**Calculated mean nearest-neighbour distance and energy above the bulk for single layers that contain selenium**

For 16 single layers that contain selenium, MACE-MPA-0+D3(BJ) calculations in MACE yield the mean nearest-neighbour distance and energy above the bulk shown in the table.

| crystal | mean nearest-neighbour distance (Å) | energy above the bulk (J/m²) |
|---|---|---|
| Sc2Sb2Te5Se | 2.894 | 0.490 |
| BiSb3Te3Se3 | 2.882 | 0.450 |
| Sc4Te3Se3 | 2.710 | 0.400 |
| HfSe2 | 2.680 | 0.438 |
| In4Se3S | 2.621 | 0.298 |
| Sn4Se3S5 | 2.618 | 0.359 |
| Hf3SnSe2S6 | 2.575 | 0.409 |
| ZrHf2Se2S4 | 2.573 | 0.431 |
| W2TeSe3 | 2.564 | 0.500 |
| GeSnSe2S2 | 2.521 | 0.395 |
| WMo2Se3S3 | 2.449 | 0.526 |
| W2MoSe2S4 | 2.436 | 0.529 |
| WMoSeS3 | 2.426 | 0.510 |
| Al2SeS | 2.387 | 0.171 |
| Ga4SeS3 | 2.370 | 0.316 |
| Cu2WSe2S2 | 2.306 | 0.491 |

The energy above the bulk gives no useful indication of the mean nearest-neighbour distance here. With an energy above the bulk of 0.490 J/m² for Sc2Sb2Te5Se and 0.491 J/m² for Cu2WSe2S2, the two match closely, yet their mean nearest-neighbour distances differ clearly: 2.894 Å against 2.306 Å. Splitting the table, the 5 crystals that contain tungsten give a mean energy above the bulk of 0.511 J/m², the remaining ones 0.378 J/m². W2MoSe2S4 tops the table in energy above the bulk with 0.529 J/m². Al2SeS sits at the bottom with 0.171 J/m².